Calculated elastic constant C11, longitudinal speed of sound and elastic constant C44 of crystals with the zinc-blende structure

We calculated the elastic constant C11, longitudinal speed of sound and elastic constant C44 of 10 crystals with the zinc-blende structure with PBE+D3(BJ), using GPAW. The results are collected in the table.

```
crystal  C11 (GPa)  longitudinal speed of sound (km/s)  C44 (GPa)
AlP         130.40                                 8.0      61.63
GaN         267.03                                 7.4     141.34
AlAs        109.06                                 5.8      52.61
ZnO         161.61                                 5.8      62.37
GaAs        107.57                                 4.9      53.14
InP          92.95                                 4.8      42.99
AlSb         81.75                                 4.7      38.07
ZnSe         86.66                                 4.4      38.63
InAs         76.60                                 4.0      34.22
InSb         60.23                                 3.5      26.83
```

The elastic constant C11 ranges from 60.23 GPa for InSb to 267.03 GPa for GaN. On the whole, a higher elastic constant C44 goes together with a higher elastic constant C11 in this table.

Compare GaAs with AlAs. The elastic constant C44 of GaAs is higher (53.14 GPa against 52.61 GPa), while its elastic constant C11 is lower (107.57 GPa against 109.06 GPa), contrary to the tendency. The 3 crystals that contain indium have a mean elastic constant C11 of 76.59 GPa. For the others, the mean is 134.87 GPa.